# Table of volume per atom and lattice parameter b for crystals of space group Fdd2 that contain antimony

We calculated the volume per atom and lattice parameter b of 11 crystals of space group Fdd2 that contain antimony with PBE, using VASP, and collected the results in the table below.

```json
[
  {"crystal": "TiGaSb", "volume per atom (Å³)": 18.8, "b (Å)": 9.309},
  {"crystal": "FeCoSb4", "volume per atom (Å³)": 20.4, "b (Å)": 12.983},
  {"crystal": "CrCoSb4", "volume per atom (Å³)": 21.7, "b (Å)": 13.347},
  {"crystal": "CoCuSb4", "volume per atom (Å³)": 22.1, "b (Å)": 12.894},
  {"crystal": "Y3Fe3Sb4", "volume per atom (Å³)": 22.3, "b (Å)": 13.667},
  {"crystal": "Tm3Mn3Sb4", "volume per atom (Å³)": 23.1, "b (Å)": 13.897},
  {"crystal": "Er3Mn3Sb4", "volume per atom (Å³)": 23.2, "b (Å)": 13.923},
  {"crystal": "WSb2", "volume per atom (Å³)": 23.6, "b (Å)": 14.088},
  {"crystal": "Ca3Fe3Sb4", "volume per atom (Å³)": 23.9, "b (Å)": 14.001},
  {"crystal": "Nd3Mn3Sb4", "volume per atom (Å³)": 24.8, "b (Å)": 14.184},
  {"crystal": "La3Mn3Sb4", "volume per atom (Å³)": 25.5, "b (Å)": 14.295}
]
```

Broadly speaking, the crystals whose volume per atom is larger are also the ones whose lattice parameter b is larger. One exception is CoCuSb4 compared with FeCoSb4: CoCuSb4 has the larger volume per atom of the two (22.1 Å³ against 20.4 Å³), yet its lattice parameter b is smaller (12.894 Å against 12.983 Å). The volume per atom is largest for La3Mn3Sb4 (25.5 Å³) and smallest for TiGaSb (18.8 Å³). The mean volume per atom is 24.1 Å³ for the group of 4 crystals that contain manganese, against 21.8 Å³ outside that group.